Here we turn to 6 films that contain silver, whose band gap, ionisation energy and electron affinity were calculated with LDA. All calculations were made in GPAW, and the table below sets out the results. The geometry of each crystal comes from an earlier relaxation with PBE, which is a different method from the one used here.

| crystal | crystal structure | film | band gap (eV) | ionisation energy (eV) | electron affinity (eV) |
|---|---|---|---|---|---|
| AgInTe2(11-20) | R3m | 7.0 Å | 0.46 | 5.18 | 4.72 |
| CuAgAs2S2(100) | Pmn2_1 | 3.9 Å | 0.27 | 5.19 | 4.92 |
| Cu6Ag2SeO3(0001) | – | 12 Å, Se at the surface | 0.90 | 5.26 | 4.37 |
| CuAgBr2(11-20) | P3m1 | 6.3 Å | 1.47 | 5.65 | 4.18 |
| Cu3AgO2(0001) | – | 12 Å, O at the surface | 0.79 | 5.75 | 4.96 |
| LiAgF2(100) | Pmn2_1 | 9.4 Å | 1.02 | 6.33 | 5.31 |

On the whole, the band gap is larger where the ionisation energy is higher. This is a tendency, not a strict law. One departure from the rule is found in CuAgAs2S2(100), whose ionisation energy of 5.19 eV is higher than the 5.18 eV of AgInTe2(11-20), while its band gap of 0.27 eV is smaller than the 0.46 eV of AgInTe2(11-20). The band gap spans a range from 0.27 eV for CuAgAs2S2(100) up to 1.47 eV for CuAgBr2(11-20).